# Elastic constant C33, elastic constant C12 and formation energy for a set of crystals of two elements

The table lists the elastic constant C33, elastic constant C12 and formation energy of 11 crystals of two elements, calculated with PBEsol in the unnamed plane-wave code.

| crystal | structure | C33 (GPa) | C12 (GPa) | formation energy (eV/atom) |
|---|---|---|---|---|
| TaW3 | P4_2/mmc | 519 | 158.6 | 0.056 |
| Ru8W | I4/mmm | 500 | 132.9 | 0.092 |
| NbSi2 | P6_422 | 469 | 75.8 | −0.663 |
| Pt4Mo | I4/m | 433 | 209.9 | −0.288 |
| CuMo | R-3m | 374 | 274.7 | 0.339 |
| Nb7Mo | I4/mmm | 280 | 208.1 | −0.032 |
| AlPd8 | I4/mmm | 239 | 118.9 | −0.314 |
| MnAl | P4/mmm | 163 | 49.6 | −0.104 |
| Lu5Sn3 | P6_3/mcm | 127 | 52.5 | −0.710 |
| Sn3As4 | P6_3/m | 60 | 24.0 | 0.184 |
| GePb4 | R-3m | 50 | 24.4 | 0.324 |

The elastic constant C12 is highest for CuMo and lowest for Sn3As4. In most cases, the crystals with the higher elastic constant C12 also have the higher elastic constant C33. The tendency does not hold for CuMo and TaW3. Although CuMo has a higher elastic constant C12, 274.7 GPa compared with 158.6 GPa, its elastic constant C33 of 374 GPa is lower than the 519 GPa of TaW3. For the 3 crystals that contain molybdenum, the mean elastic constant C12 is 230.9 GPa. The remaining crystals average 79.6 GPa.